**Crystals of 5 elements, calculated formation energies**

The table lists 8 crystals of 5 elements with their formation energies, calculated with PBEsol in VASP. Values of mean atomic mass follow directly from the chemical formula.

```
crystal         structure  mean atomic mass (u)  formation energy (eV/atom)
In2CuAgTe2Se2          C2                   102                     -0.2902
CoNiCuAgSn4            Pm                    95                     -0.1098
Zr12AlInCo2Sb2        P-6                    89                     -0.4691
Sc2In2GeSnSe8        C222                    82                     -0.7671
CaHfSnPbO6          F-43m                    64                     -2.4288
HfMn3Fe3Si5Ge          P1                    56                     -0.5448
Al6Co2NiCuRh2        Pmm2                    51                     -0.7138
Li2TaNbN2Cl2         P3m1                    48                     -0.9575
```

Crystals with a higher formation energy mostly have a higher mean atomic mass as well. Against the tendency, the mean atomic mass of HfMn3Fe3Si5Ge is lower than that of Sc2In2GeSnSe8 (56 u against 82 u), although HfMn3Fe3Si5Ge has the higher formation energy (-0.5448 eV/atom against -0.7671 eV/atom).

A further exception is found for Al6Co2NiCuRh2 and CaHfSnPbO6: Al6Co2NiCuRh2 has the higher formation energy (-0.7138 eV/atom against -2.4288 eV/atom), yet its mean atomic mass is lower than that of CaHfSnPbO6 (51 u against 64 u). Split by whether they contain copper, the crystals give mean formation energies of -0.3713 eV/atom (3 crystals) and -1.0335 eV/atom (the rest).